Table of mean nearest-neighbour distance and density for crystals that contain tungsten

Using SIESTA 5.4.2 and PW91, we calculated the mean nearest-neighbour distance and density for 7 crystals that contain tungsten, and the table shows the results. The mean atomic mass is not a calculated result. It follows directly from each crystal's formula. Volumes from PW91 tend to be a little larger than measured, which makes the densities come out slightly low.

```
crystal  structure  mean nearest-neighbour distance (Å)  density (g/cm³)  mean atomic mass (u)
TiW4          C2/m                                2.734           16.095                156.65
TaW3         Fm-3m                                2.782           18.336                183.12
NbW3          Cmmm                                2.754           16.115                161.11
WMoO6         P2_1                                1.798            5.404                 46.97
NbW2O8        Cmmm                                1.951            7.477                 53.51
TaAlWC         R3m                                2.323           11.696                100.95
TaW2O8        Cmmm                                1.949            8.593                 61.51
```

- In this table, no crystal breaks step. The ranking by mean atomic mass matches the ranking by density exactly.
- The 3 crystals that contain oxygen have a mean density of 7.158 g/cm³, compared with 15.560 g/cm³ for the rest.
- No crystal in the table exceeds the density of TaW3, at 18.336 g/cm³, and none falls below that of WMoO6, at 5.404 g/cm³.